## Worked example: maximum atomic spin moment, change in volume per atom, gap between filled and empty levels and distance to the site's neighbours of ruthenium-doped crystals

The table below lists the calculated maximum atomic spin moment, change in volume per atom, gap between filled and empty levels and distance to the site's neighbours of 11 ruthenium-doped crystals, obtained with r2SCAN in VASP.

| crystal | crystal structure | defect | max. spin moment of an atom (μB) | change in volume (%) | gap between filled and empty levels (eV) | mean distance to neighbours (Å) |
|---|---|---|---|---|---|---|
| Re2MoSe4 | P1 | Ru-doped, cell of 28 atoms | 0.519 | 0.004 | 0.27 | 2.612 |
| InSb | zinc blende | Ru-doped, cell of 32 atoms | 0.632 | −2.006 | 0.00 | 2.563 |
| GaSb | zinc blende | Ru-doped, cell of 32 atoms | 0.563 | −0.492 | 0.00 | 2.552 |
| GaCuSe2 | I-42d | Ru-doped, cell of 32 atoms | 0.812 | −0.435 | 0.00 | 2.401 |
| AlGa2In2P5 | R3m | Ru-doped, cell of 30 atoms | 0.515 | −0.563 | 0.00 | 2.291 |
| GaInP2 | Cm | Ru-doped, cell of 32 atoms | 0.446 | −0.572 | 0.03 | 2.288 |
| MgRh2O4 | spinel | Ru-doped, cell of 28 atoms | 0.832 | 0.156 | 0.54 | 2.072 |
| RhBO3 | R-3c | Ru-doped, cell of 40 atoms | 0.819 | 0.250 | 0.80 | 2.041 |
| Cu2O | Pn-3m | Ru-doped, cell of 24 atoms | 1.898 | 0.975 | 0.06 | 1.993 |
| KNbO3 | R3m | Ru-doped, cell of 35 atoms | 1.879 | −1.646 | 1.34 | 1.898 |
| YVO4 | I4_1/amd | Ru-doped, cell of 36 atoms | 0.685 | 0.955 | 0.34 | 1.812 |

Next, set distance to the site's neighbours against gap between filled and empty levels. On the whole, the crystals with a larger distance to the site's neighbours are those with a smaller gap between filled and empty levels. Ru-doped Re2MoSe4 runs against this trend. Its distance to the site's neighbours is larger than that of Ru-doped AlGa2In2P5 (2.612 Å against 2.291 Å), yet its gap between filled and empty levels is larger (0.27 eV against 0.00 eV). Turning to Ru-doped MgRh2O4 and Ru-doped Cu2O, we meet another exception. The distance to the site's neighbours is larger for Ru-doped MgRh2O4 (2.072 Å) than for Ru-doped Cu2O (1.993 Å), yet the gap between filled and empty levels of Ru-doped MgRh2O4 is larger, at 0.54 eV compared with 0.06 eV for Ru-doped Cu2O. If only the 5 crystals that contain oxygen are taken, the mean distance to the site's neighbours is 1.963 Å. Without them it is 2.451 Å.